This table holds calculated Fermi velocity, density of states near the Fermi level and mean nearest-neighbour distance for 10 crystals of space group R3m. The calculations used PBE and were run in CP2K.

| crystal | mean Fermi velocity (×10⁵ m/s) | DOS within 0.2 eV of the Fermi level (states/eV per atom) | mean nearest-neighbour distance (Å) |
|---|---|---|---|
| SnPb3 | 7.52 | 0.23 | 2.9966 |
| SnPbBiSb | 6.76 | 0.48 | 3.1854 |
| NbGaGeC | 6.02 | 0.44 | 2.1701 |
| SiGe2Pb | 5.95 | 0.15 | 2.5196 |
| TaMoCN | 5.77 | 0.34 | 2.1351 |
| ZnSnBi2 | 5.72 | 0.17 | 2.8413 |
| TiTaSiC | 4.42 | 0.58 | 2.2892 |
| HgSiSb2 | 4.38 | 0.34 | 2.6827 |
| ZrTiSi | 2.37 | 0.48 | 2.5319 |
| CaNiPI | 2.34 | 0.82 | 2.6487 |

The largest mean nearest-neighbour distance is found for SnPbBiSb, with 3.1854 Å. The smallest is found for TaMoCN, with 2.1351 Å. The mean nearest-neighbour distance does not follow the Fermi velocity in any clear way in these data. Whether every crystal here can be made is not shown by these calculations. Some are known only on paper.